**Calculated Young's modulus and volume per atom of crystals of four elements**

Below, 10 crystals of four elements are listed together with their Young's modulus and volume per atom. All values were obtained from calculations with PET-OMat-S in UPET 0.3.1.

```
crystal,Young's modulus (GPa),volume per atom (Å³)
GaIn7Sb7As (R3m),44.7,34.89
TaNi6Si3Ge3 (P-6m2),194.0,12.73
Mg3Zn2Cd3Se8 (Pm),47.7,27.15
Hf8Al2C3N3 (P3m1),293.6,14.23
In4Sb2AsP (P1),56.9,32.11
GaIn4Sb2P3 (Imm2),66.3,28.98
Y2ZrHf2Ti3 (Fmm2),95.1,22.86
Hf2Nb3C2N3 (C2/m),349.3,11.59
Sr2HfMnO6 (P4/mmm),233.0,13.06
CoNi2RuGe4 (Pm),172.5,13.93
```

With 34.89 Å³, the volume per atom of GaIn7Sb7As is the largest in the table. That of Hf2Nb3C2N3, 11.59 Å³, is the smallest. In most cases, the Young's modulus is lower where the volume per atom is larger.

An exception is formed by Hf8Al2C3N3 and TaNi6Si3Ge3: Hf8Al2C3N3 has the larger volume per atom (14.23 Å³ against 12.73 Å³), yet its Young's modulus is higher (293.6 GPa against 194.0 GPa). Averaged over the 3 crystals that contain indium, the volume per atom is 31.99 Å³, compared with 16.51 Å³ for the rest of the table.